Computed volume per atom, density of states near the Fermi level and formation energy for crystals of four elements

For this sheet I ran PBEsol calculations in VASP 6.6.1 on 15 crystals of four elements. The table gives the resulting volume per atom, density of states near the Fermi level and formation energy.

```
crystal              volume per atom (Å³)  DOS within 0.2 eV of the Fermi level (states/eV per atom)  formation energy (eV/atom)
LiAuH2O2 (Pm)                       10.11                                                      0.095                     -0.7837
La2NiRuO6 (P4/mmm)                  11.57                                                      0.509                     -2.2177
TiAlCoCu (P4mm)                     12.65                                                      0.701                     -0.3734
TiIn2CoN4 (P-6m2)                   12.90                                                      0.317                     -0.1653
LuVPb2O6 (P4/mmm)                   13.30                                                      0.165                     -2.0375
MnFePdPt (Cmmm)                     13.78                                                      0.979                     -0.0259
TaWMoAs3 (Amm2)                     16.30                                                      0.502                     -0.2623
GaInSb2N4 (Pm)                      16.36                                                      0.127                      0.2124
CoNi3SiPb3 (Pm)                     16.74                                                      0.498                      0.0263
Zr2HfNbSi4 (Pmmm)                   16.86                                                      0.494                     -0.5531
AlIn3SbN3 (Pm)                      17.17                                                      0.161                     -0.1696
Hf6FeTeS (P-6)                      18.44                                                      0.681                     -0.6182
Sr2TiMoTe6 (P-3m1)                  28.89                                                      0.713                     -0.7232
AlIn3Bi2P2 (R3m)                    29.75                                                      0.160                      0.0129
Rb2ScTlCl6 (P4/mmm)                 32.12                                                      0.151                     -1.7194
```

The density of states near the Fermi level is highest for MnFePdPt, with 0.979 states/eV per atom, and lowest for LiAuH2O2, with 0.095 states/eV per atom. I looked for a connection between the volume per atom and the density of states near the Fermi level but see none that is clear. I average the density of states near the Fermi level separately: 0.191 states/eV per atom for the 4 crystals that contain indium, and 0.499 states/eV per atom for the rest.